### Minimum optical phonon frequency and Young's modulus of crystals that contain tin

For 9 crystals that contain tin I computed the minimum optical phonon frequency and Young's modulus with rVV10 in the unnamed plane-wave code, and the results are collected in the table below.

| crystal | min. optical phonon at Γ (cm⁻¹) | Young's modulus (GPa) |
|---|---|---|
| HfSnSe2S2 (P3m1) | 19.23 | 52.0 |
| Sn3TeSe8 (R-3m) | 46.00 | 37.9 |
| Ge3SnTeSe3 (Pm) | 18.93 | 33.5 |
| Sn3Te5Se (R3) | 48.67 | 24.4 |
| GeSnBi4Se8 (C2/m) | -25.87 | 58.8 |
| Cu2SnCl6 (R-3) | 56.53 | 24.1 |
| GeSnS2 (Pmn2_1) | 40.28 | 46.3 |
| SnS (Pnma) | 36.19 | 45.9 |
| ZnSnS2 (Pm) | 47.09 | 38.3 |

There is a general tendency for the Young's modulus to be lower where the minimum optical phonon frequency is higher, with some exceptions. This does not hold for GeSnS2 and Ge3SnTeSe3: the minimum optical phonon frequency of GeSnS2 is higher (40.28 cm⁻¹ compared with 18.93 cm⁻¹), but its Young's modulus is higher, 46.3 GPa against 33.5 GPa. For HfSnSe2S2 and Ge3SnTeSe3 the minimum optical phonon frequency is practically the same (19.23 cm⁻¹ and 18.93 cm⁻¹), whereas the Young's modulus comes out at 52.0 GPa and 33.5 GPa respectively. The minimum optical phonon frequency spans from -25.87 cm⁻¹ for GeSnBi4Se8 up to 56.53 cm⁻¹ for Cu2SnCl6. The phonon frequencies are given with a sign convention in which imaginary values appear as negative numbers. If you see one, the structure is not stable in the form shown.